Each row holds one of 11 crystals that contain nitrogen, together with its formation energy, mean nearest-neighbour distance and minimum optical phonon frequency. The values come from MACE-MPA-0 calculations run in MACE.

| crystal | formation energy (eV/atom) | mean nearest-neighbour distance (Å) | min. optical phonon at Γ (cm⁻¹) |
|---|---|---|---|
| AlBN2 (R3m) | −0.9813 | 1.642 | 296 |
| ZrMo2N3 (P-3m1) | −0.6557 | 2.186 | −62 |
| AlIn5PN5 (P3m1) | −0.1148 | 2.146 | 33 |
| TiNb4VN6 (P3m1) | −1.0855 | 2.151 | 30 |
| TaNbN (Cm) | −0.8911 | 2.157 | 108 |
| Zr4HfTiN6 (Pm) | −1.7425 | 2.234 | 100 |
| Lu2AlGa2N5 (I4mm) | −0.9270 | 2.013 | −284 |
| Co8CN (Fm-3m) | 0.0923 | 1.990 | 48 |
| TaGaN2 (P3m1) | −0.4728 | 1.978 | 104 |
| MgGeBiN (P3m1) | −0.1254 | 2.164 | 100 |
| Ga2In3AsN4 (Imm2) | −0.0874 | 2.137 | 32 |

At the top end of the minimum optical phonon frequency range stands AlBN2 with 296 cm⁻¹. The bottom end is Lu2AlGa2N5 with −284 cm⁻¹. As far as this table goes, mean nearest-neighbour distance does not follow minimum optical phonon frequency in any clear way.

Imaginary phonon frequencies are listed as negative numbers in this table. Any such entry shows that the structure is unstable as given. These results say nothing about whether each crystal can be made. A number of them exist only on paper.